Here we summarize LDA calculations in SIESTA 5.4.2 of the density, volume per atom and formation energy for 11 crystals that contain tellurium.

\begin{tabular}{lrrr}
\hline
crystal & density (g/cm³) & volume per atom (Å³) & formation energy (eV/atom) \\
\hline
Re3WTe8 (Imm2) & 10.0 & 24.42 & 0.2288 \\
GeSnTeSe (R3m) & 6.3 & 26.29 & -0.2848 \\
HgSn2PbTe3Se (Amm2) & 7.9 & 28.93 & -0.3172 \\
SnPb4Te4Se (R3m) & 8.1 & 31.42 & -0.4111 \\
ReWTe2S2 (Pm) & 8.9 & 21.53 & -0.4531 \\
Mo4Te5SeS2 (P3m1) & 7.4 & 21.82 & -0.4573 \\
Cd4TeSeS2 (I-42m) & 5.5 & 27.00 & -0.5313 \\
Zn2Cd4TeS5 (C2) & 5.1 & 23.59 & -0.6541 \\
Mo4TeSe6S (Pm) & 7.1 & 19.84 & -0.7178 \\
Y2Ni2SiTe (R3m) & 6.7 & 18.66 & -0.8274 \\
Mg7PbTe2Se6 (Amm2) & 4.0 & 28.79 & -1.0025 \\
\hline
\end{tabular}

In this table, Re3WTe8 has the highest density, at 10.0 g/cm³, and Mg7PbTe2Se6 the lowest, at 4.0 g/cm³. The formation energy and the density tend to move in the same direction here, so crystals with a higher formation energy generally have a higher density. One exception is GeSnTeSe, with a formation energy of −0.2848 eV/atom and a density of 6.3 g/cm³, compared with ReWTe2S2, with a formation energy of −0.4531 eV/atom and a density of 8.9 g/cm³. Its formation energy is higher, but its density is lower.